**Crystals of space group Cmmm that contain sulfur: density, volume per atom and formation energy**

The table below lists the density, volume per atom and formation energy of 8 crystals of space group Cmmm that contain sulfur, all calculated with PBE in GPAW.

```json
[
  {"crystal": "HfTi3S4O4", "density (g/cm³)": 4.7, "volume per atom (Å³)": 15.14, "formation energy (eV/atom)": -2.03},
  {"crystal": "ZrHfS2O2", "density (g/cm³)": 5.9, "volume per atom (Å³)": 17.22, "formation energy (eV/atom)": -2.34},
  {"crystal": "Mg3ZnS4", "density (g/cm³)": 3.2, "volume per atom (Å³)": 17.56, "formation energy (eV/atom)": -1.20},
  {"crystal": "HfTi3S8", "density (g/cm³)": 3.9, "volume per atom (Å³)": 20.64, "formation energy (eV/atom)": -1.24},
  {"crystal": "Ge3SnS4", "density (g/cm³)": 4.6, "volume per atom (Å³)": 21.18, "formation energy (eV/atom)": -0.26},
  {"crystal": "HfTiS4", "density (g/cm³)": 4.6, "volume per atom (Å³)": 21.40, "formation energy (eV/atom)": -1.31},
  {"crystal": "Nb2S5", "density (g/cm³)": 3.3, "volume per atom (Å³)": 24.73, "formation energy (eV/atom)": -0.62},
  {"crystal": "In4Te3S", "density (g/cm³)": 5.7, "volume per atom (Å³)": 31.83, "formation energy (eV/atom)": -0.31}
]
```

Crystals with a larger volume per atom tend to have a higher formation energy as well, though the trend is not strict. This does not hold for HfTiS4 and Mg3ZnS4: the volume per atom of HfTiS4 is larger (21.40 Å³ compared with 17.56 Å³), but its formation energy is lower, -1.31 eV/atom against -1.20 eV/atom. Nb2S5 versus Ge3SnS4 breaks the pattern too. Although Nb2S5 is the one with the larger volume per atom (24.73 Å³, where Ge3SnS4 has 21.18 Å³), its formation energy is lower, with -0.62 eV/atom for Nb2S5 compared with -0.26 eV/atom for Ge3SnS4. Averaged over the 4 entries that contain hafnium, the volume per atom is 18.60 Å³, while the remaining crystals average 23.82 Å³. Ge3SnS4 and HfTiS4 are close in volume per atom (21.18 Å³ compared with 21.40 Å³) while their formation energy values, -0.26 eV/atom and -1.31 eV/atom, are well apart. Looking at the volume per atom, the extremes are In4Te3S at 31.83 Å³ and HfTi3S4O4 at 15.14 Å³.